Listed here are the band gap and ionisation energy of 9 films that contain oxygen. Each value was computed with vdW-DF-cx in SIESTA 5.4.2. All calculations start from structures relaxed with PBEsol.

\begin{tabular}{lrrrr}
\hline
crystal & crystal structure & film & band gap (eV) & ionisation energy (eV) \\
\hline
LiLa2TaO6(010) & P2\_1/c & 11.5 Å & 3.51 & 5.538 \\
MgTaNbO6(100) & P-42\_1m & 4.7 Å & 3.01 & 7.824 \\
In2Ag3BiO6(010) & C2/m & 5.1 Å & 1.16 & 4.832 \\
Li2NbBiO6(11-20) & R-3 & 7.8 Å & 0.94 & 6.957 \\
LiNbO3(11-20) & R3c & 5.1 Å & 3.49 & 6.246 \\
HfO2(100) & Pca2\_1 & 7.8 Å & 4.08 & 7.128 \\
InAgO2(11-20) & R-3m & 6.6 Å & 0.60 & 5.217 \\
SiO2(0001) & P3\_221 & 9.1 Å & 3.71 & 8.478 \\
MgZnO2(010) & C2/m & 4.5 Å & 0.23 & 4.043 \\
\hline
\end{tabular}

Of these crystals, HfO2(100) has the largest band gap, at 4.08 eV. MgZnO2(010) has the smallest band gap, at 0.23 eV. In general, the larger the band gap, the higher the ionisation energy. An exception is LiLa2TaO6(010). It has a larger band gap than MgTaNbO6(100) (3.51 eV and 3.01 eV), yet a lower ionisation energy (5.538 eV and 7.824 eV).